Entries: 10 crystals of space group Amm2 that contain phosphorus. Columns: lattice parameter c, mean nearest-neighbour distance and lattice parameter b, as calculated with WC in GPAW 26.7.0.

| crystal | c (Å) | mean nearest-neighbour distance (Å) | b (Å) |
|---|---|---|---|
| In4SbP3 | 12.08 | 2.58 | 8.545 |
| In4AsP3 | 11.83 | 2.55 | 8.376 |
| Ga2In2AsP3 | 11.50 | 2.44 | 8.074 |
| AlGaIn2AsP3 | 11.46 | 2.44 | 8.072 |
| Ga4SbP3 | 11.28 | 2.41 | 7.985 |
| Al4SbP3 | 11.28 | 2.41 | 7.986 |
| Ga4As3P | 11.27 | 2.42 | 7.973 |
| Al4As3P | 11.25 | 2.42 | 7.962 |
| Al2GaInP4 | 11.12 | 2.39 | 7.897 |
| Al4AsP3 | 11.04 | 2.38 | 7.814 |

- The lattice parameter b ranges from 7.814 Å for Al4AsP3 to 8.545 Å for In4SbP3.
- In most cases a larger lattice parameter b comes with a larger lattice parameter c.
- Along Al4SbP3 7.986 Å, Ga4SbP3 7.985 Å, In4SbP3 8.545 Å, one element moves down its group, but the lattice parameter b neither rises nor falls all the way.

Some of these crystals exist only on paper, and the calculations do not tell which of them can be made.